**Crystals of space group P-4m2 that contain selenium compared by mean nearest-neighbour distance, density and Young's modulus**

For 9 crystals of space group P-4m2 that contain selenium, the table gives mean nearest-neighbour distance, density and Young's modulus as calculated with PET-OMat-S in UPET 0.3.1.

```
crystal     mean nearest-neighbour distance (Å)  density (g/cm³)  Young's modulus (GPa)
Mg4TeSeS2                                 2.546             2.87                   38.9
MgMnSe2                                   2.563             3.75                   36.2
NaLi2AgSe2                                2.750             3.89                   31.2
Zn2SeS                                    2.402             4.59                   79.0
Zn2TeSe                                   2.555             5.27                   60.0
Cd2TeSe                                   2.749             5.42                   38.0
Zn3HgSe4                                  2.518             5.85                   60.7
ZnHgSe2                                   2.576             6.51                   51.0
Hg2TeSe                                   2.776             7.45                   37.3
```

In most cases, the mean nearest-neighbour distance is smaller where the Young's modulus is higher. Compare Cd2TeSe with MgMnSe2: Cd2TeSe has the higher Young's modulus, 38.0 GPa against 36.2 GPa, and still its mean nearest-neighbour distance (2.749 Å) is larger than that of MgMnSe2 (2.563 Å).